Band gap and electronic permittivity of crystals that contain fluorine

The table lists band gap and electronic permittivity for 6 crystals that contain fluorine. All values were calculated with PBE+D3(BJ) in VASP 6.6.1. The crystal structures were relaxed beforehand with PBE.

```
crystal  structure  band gap (eV)  electronic relative permittivity
AlF3     ReO3 type            7.5                              1.90
AlF3          R-3c            7.5                              1.94
InF3          R-3c            4.0                              2.25
LiAgF2       I-42d            1.3                              2.76
LiAgF2      Pmn2_1            1.2                              2.98
LiAgF2        R-3m            1.9                              3.78
```

Averaged over the 3 crystals that contain lithium, the band gap is 1.5 eV. The remaining crystals average 6.3 eV. As a rule, the entries with a higher electronic permittivity are those with a smaller band gap. Compare LiAgF2 (R-3m) with LiAgF2 (I-42d). LiAgF2 (R-3m) has the higher electronic permittivity, 3.78 against 2.76, and still its band gap of 1.9 eV is larger than the 1.3 eV of LiAgF2 (I-42d).

Band gaps calculated with PBE+D3(BJ) are usually smaller than measured ones.